The table below has 12 films that contain nickel in it. The columns are work function, surface energy and net spin moment per atom. None of it is measured. It all comes from PBEsol runs in Quantum ESPRESSO.

| crystal | crystal structure | film | work function (eV) | surface energy (J/m²) | net moment per atom (μB) |
|---|---|---|---|---|---|
| CaCoNiP2(100) | I-4m2 | 3.8 Å | 3.944 | 1.4 | 0.0 |
| Co3Ni2(001) | C2/m | 3.9 Å | 4.512 | 3.0 | 1.4 |
| CoNi(11-20) | WC type | 8.6 Å | 4.590 | 2.9 | 1.3 |
| FeNi(110) | P4/mmm | 8.7 Å | 4.715 | 2.8 | 1.7 |
| Fe2Ni3Ru(110) | P4/mmm | 3.5 Å | 4.817 | 2.7 | 1.3 |
| Fe3Ni2Pt(100) | Pmma | 3.6 Å | 4.838 | 2.6 | 1.8 |
| NiPt(11-20) | R-3m | 6.7 Å | 4.914 | 2.4 | 0.6 |
| CoNi2(0001) | P-3m1 | 18.0 Å | 5.022 | 2.2 | 1.0 |
| FeNi3(100) | Pmmn | 4.0 Å | 5.065 | 2.4 | 1.2 |
| Ni3Pd(110) | Pmmm | 4.1 Å | 5.176 | 2.0 | 0.6 |
| CoNiPt2(110) | Pmmm | 6.4 Å | 5.369 | 2.1 | 0.9 |
| TiNiO3(0001) | R-3 | 13.6 Å | 6.704 | 1.5 | 0.4 |

Put the net spin moment per atom next to the surface energy. Mostly, when one goes up, so does the other. The trend isn't perfect. Compare Fe3Ni2Pt(100) with CoNi(11-20). Net spin moment per atom: 1.8 μB and 1.3 μB. Surface energy: 2.6 J/m² and 2.9 J/m². So Fe3Ni2Pt(100) has the larger net spin moment per atom, but its surface energy is lower. For the net spin moment per atom, the two ends are Fe3Ni2Pt(100) at 1.8 μB and CaCoNiP2(100) at 0.0 μB. Split the table. The 4 crystals that contain iron have a mean net spin moment per atom of 1.5 μB. The others have 0.8 μB.